# Crystals of space group Pm compared by density, bulk modulus, longitudinal speed of sound and mean nearest-neighbour distance

This table holds density, bulk modulus, longitudinal speed of sound and mean nearest-neighbour distance for 15 crystals of space group Pm. The values come from MACE-MPA-0 calculations run in MACE.

| crystal | density (g/cm³) | bulk modulus (GPa) | longitudinal speed of sound (km/s) | mean nearest-neighbour distance (Å) |
|---|---|---|---|---|
| In6As4PN | 5.429 | 60.56 | 4.114 | 2.4935 |
| V3CoNi3Si | 7.437 | 187.45 | 5.799 | 2.4354 |
| ZrHf3Si2C2 | 10.239 | 157.34 | 5.015 | 2.3059 |
| Lu4S3O3 | 7.599 | 59.51 | 3.622 | 2.2933 |
| Ce2LuYO6 | 7.376 | 120.12 | 4.576 | 2.2876 |
| Si4Sn3C | 4.466 | 72.86 | 4.912 | 2.2515 |
| MgMn2CdO4 | 4.502 | 94.41 | 5.327 | 2.0535 |
| YAl2GaN4 | 4.396 | 150.22 | 7.146 | 1.9438 |
| ZrHfCoP | 9.167 | 138.97 | 4.984 | 2.4874 |
| CoIr3Si4 | 11.259 | 188.23 | 5.208 | 2.3712 |
| TiNi2PdGe4 | 7.621 | 112.82 | 4.526 | 2.4497 |
| CoNi5Pd2Si8 | 6.465 | 160.39 | 6.259 | 2.2997 |
| ZrNi2PtSi4 | 7.264 | 140.83 | 5.183 | 2.3709 |
| Ag2AuSn | 11.296 | 71.83 | 2.856 | 2.9681 |
| Ti2V2CN | 5.250 | 236.14 | 8.391 | 2.0190 |

There is a tendency for the longitudinal speed of sound to be higher in crystals whose bulk modulus is higher. CoIr3Si4 and YAl2GaN4 go against this. The bulk modulus is 188.23 GPa for CoIr3Si4 and 150.22 GPa for YAl2GaN4, while the longitudinal speed of sound is 5.208 km/s for CoIr3Si4 and 7.146 km/s for YAl2GaN4, so CoIr3Si4 has the lower longitudinal speed of sound despite its higher bulk modulus.

We find a further exception in ZrHf3Si2C2 and MgMn2CdO4. Here ZrHf3Si2C2 has the higher bulk modulus, 157.34 GPa versus 94.41 GPa, while its longitudinal speed of sound of 5.015 km/s is lower than the value of 5.327 km/s for MgMn2CdO4. For the 3 crystals that contain nitrogen, the mean longitudinal speed of sound is 6.550 km/s. For all other crystals it is 4.856 km/s.